For 9 crystals that contain phosphorus, the shear modulus, bulk modulus and formation energy were calculated with PET-OMat-S in UPET. The results follow. Unlike the other columns, the mean atomic mass requires no calculation, only the formula.

| crystal | structure | shear modulus (GPa) | bulk modulus (GPa) | formation energy (eV/atom) | mean atomic mass (u) |
|---|---|---|---|---|---|
| Al3AsP2 | Cmc2_1 | 44.26 | 77.2 | -0.576 | 36.30 |
| CrP | NiAs type | 136.67 | 180.8 | -0.510 | 41.48 |
| Ca3Ag3AsP2 | P-62c | 37.90 | 63.8 | -0.764 | 64.52 |
| Al3In3SbAs2P3 | P31m | 30.65 | 57.6 | -0.276 | 65.83 |
| Ti2CoAuP2 | Pmn2_1 | 44.78 | 132.4 | -0.701 | 68.93 |
| In3AsP2 | C222 | 29.15 | 54.0 | -0.227 | 80.22 |
| CsBa2PCl2 | P-6m2 | 10.81 | 22.8 | -1.776 | 84.91 |
| Al5In3Bi2Sb4P2 | Cm | 23.59 | 45.5 | -0.093 | 90.39 |
| In4Sb3P | P3m1 | 19.14 | 39.6 | -0.101 | 106.94 |

The ranking by bulk modulus and the ranking by shear modulus coincide for every crystal in the table. CrP shows the highest bulk modulus of the set, 180.8 GPa, and CsBa2PCl2 the lowest, 22.8 GPa. Crystals that contain indium, 4 in number, show a mean bulk modulus of 49.2 GPa, while the others show 95.4 GPa.